This data set contains 8 crystals of space group P2_1 that contain germanium. For each, SIESTA 5.4.2 with LDA provides the calculated mean nearest-neighbour distance, lattice parameter c and lattice parameter b.

```
crystal  mean nearest-neighbour distance (Å)  c (Å)   b (Å)
CoPtGe2                               2.3893  5.377  4.5474
PdWGe2                                2.5310  5.050  4.8245
IrMoGe2                               2.4704  4.962  4.8295
PdIrGe2                               2.5663  4.907  4.9060
PdRuGe2                               2.4911  4.879  4.8480
RuMoGe2                               2.4580  4.877  4.8475
CoPdGe2                               2.3924  4.829  4.7222
CoNiGe2                               2.3718  4.582  4.5892
```

CoNiGe2 shows the smallest mean nearest-neighbour distance (2.3718 Å), while PdIrGe2 shows the largest (2.5663 Å). Crystals with a larger lattice parameter b mostly have a larger mean nearest-neighbour distance as well. The tendency does not hold for RuMoGe2 and PdWGe2. Although RuMoGe2 has a larger lattice parameter b (4.8475 Å, against 4.8245 Å for PdWGe2), its mean nearest-neighbour distance of 2.4580 Å is smaller than the 2.5310 Å of PdWGe2.